Listed below are volume per atom and Poisson's ratio for 9 crystals of space group Imm2. None of the values is measured, since all come from PET-OMat-S calculations in UPET.

| crystal | volume per atom (Å³) | Poisson's ratio |
|---|---|---|
| CoNiCu2 | 11.3 | 0.327 |
| Si4GeC | 17.3 | 0.237 |
| InFe2Pb | 18.9 | 0.289 |
| NbVO4 | 19.0 | 0.399 |
| Si5Sn | 22.5 | 0.234 |
| InB2Sb3 | 23.1 | 0.261 |
| Ga2InAs3 | 25.7 | 0.263 |
| AlGa2Sb2As | 27.8 | 0.240 |
| AlIn4Sb4As | 33.8 | 0.283 |

Knowing the volume per atom of a crystal in this table says little about its Poisson's ratio.